**Maximum atomic spin moment and maximum gap near the Fermi level for a set of point defects in crystals that contain silicon**

The table below lists the maximum atomic spin moment and maximum gap near the Fermi level of 6 point defects in crystals that contain silicon. I calculated all values with PBE in GPAW 26.7.0. I took crystal structures that had already been relaxed with LDA.

```json
[
  {"crystal": "Si9Ge3N16", "crystal structure": "P1", "defect": "N vacancy (site 8 of 16), cell of 27 atoms", "max. spin moment of an atom (μB)": 0.162, "max. gap near the Fermi level (eV)": 2.0},
  {"crystal": "HfSi2N4", "crystal structure": "Pm", "defect": "25% Ga", "max. spin moment of an atom (μB)": 0.180, "max. gap near the Fermi level (eV)": 2.1},
  {"crystal": "Si3Ge3N8", "crystal structure": "Pm", "defect": "Ge vacancy (site 1 of 3), cell of 27 atoms", "max. spin moment of an atom (μB)": 0.353, "max. gap near the Fermi level (eV)": 2.6},
  {"crystal": "Si3N4", "crystal structure": "P31c", "defect": "N vacancy (site 4 of 4), cell of 27 atoms", "max. spin moment of an atom (μB)": 0.113, "max. gap near the Fermi level (eV)": 2.9},
  {"crystal": "Si2GeN4", "crystal structure": "Pm", "defect": "Ge vacancy (site 2 of 2), cell of 27 atoms", "max. spin moment of an atom (μB)": 0.372, "max. gap near the Fermi level (eV)": 3.1},
  {"crystal": "SiO2", "crystal structure": "P4_12_12", "defect": "25% B", "max. spin moment of an atom (μB)": 0.143, "max. gap near the Fermi level (eV)": 6.0}
]
```

Sorting the table by maximum atomic spin moment does not bring the maximum gap near the Fermi level values into any recognizable order. No crystal in the table has a maximum gap near the Fermi level above that of SiO2 with 25% B (6.0 eV) or below that of the N vacancy in Si9Ge3N16 (2.0 eV).